The data cover 10 point defects in crystals that contain aluminium. For each one the table gives the substitution energy and change in volume per atom. We calculated them with PET-OMat-S+D3(BJ), using UPET 0.3.1.

| crystal | crystal structure | defect | substitution energy (eV) | change in volume (%) |
|---|---|---|---|---|
| Al2In2Sb3As | Pm | Te-doped, cell of 32 atoms | 0.15 | 1.76 |
| Al2Se3 | Cc | Te-doped, cell of 30 atoms | 0.88 | 1.43 |
| GaAl3N4 | P-43m | Zn-doped, cell of 32 atoms | 4.04 | 1.29 |
| AlN | P6_3/mmc | Ga-doped, cell of 32 atoms | 2.37 | 1.01 |
| Al2Fe | Fddd | Rh-doped, cell of 48 atoms | -1.23 | 0.66 |
| BaAl2Sb2O7 | R32 | Ga-doped, cell of 48 atoms | 3.01 | 0.64 |
| AlGa5Sb2As4 | Cm | Ge-doped, cell of 24 atoms | 0.71 | 0.43 |
| ScAlGa2N4 | Pm | Hf-doped, cell of 32 atoms | 0.26 | 0.32 |
| Al2Ga4Sb5As | P3m1 | Te-doped, cell of 48 atoms | -0.14 | 0.24 |
| Al2CdS4 | spinel | Si-doped, cell of 28 atoms | 2.27 | -0.75 |

In this table, the change in volume per atom says little about the substitution energy. The change in volume per atom is largest for Te-doped Al2In2Sb3As and smallest for Si-doped Al2CdS4. The values are 1.76 % and -0.75 %.

Each defect is neutral. The reference for added or removed atoms is the pure element.